Effective electron mass and minimum direct gap of sheets that contain phosphorus

Below are the effective electron mass and minimum direct gap of 9 sheets that contain phosphorus. They come from PBEsol calculations in VASP.

```
crystal     electron mass (mₑ)  minimum direct gap (eV)
Ga3P3H2                   0.13                     1.33
Ta2BiPS4O4                0.63                     2.42
SiPH6F                    0.48                     5.19
Al2PBr                    0.28                     1.58
PH6CF                     0.88                     4.50
Ga3P2N                    0.14                     1.23
AgBiP2Se6                 0.17                     1.47
GePH6F                    0.50                     4.54
P2Se3                     0.90                     2.00
```

- A trend links the two properties. When the effective electron mass is larger, the minimum direct gap is usually larger as well.
- An exception is P2Se3. Its effective electron mass of 0.90 mₑ is larger than the 0.48 mₑ of SiPH6F. Its minimum direct gap of 2.00 eV is smaller than the 5.19 eV of SiPH6F.
- The largest effective electron mass in the table belongs to P2Se3 (0.90 mₑ). The smallest effective electron mass belongs to Ga3P3H2 (0.13 mₑ).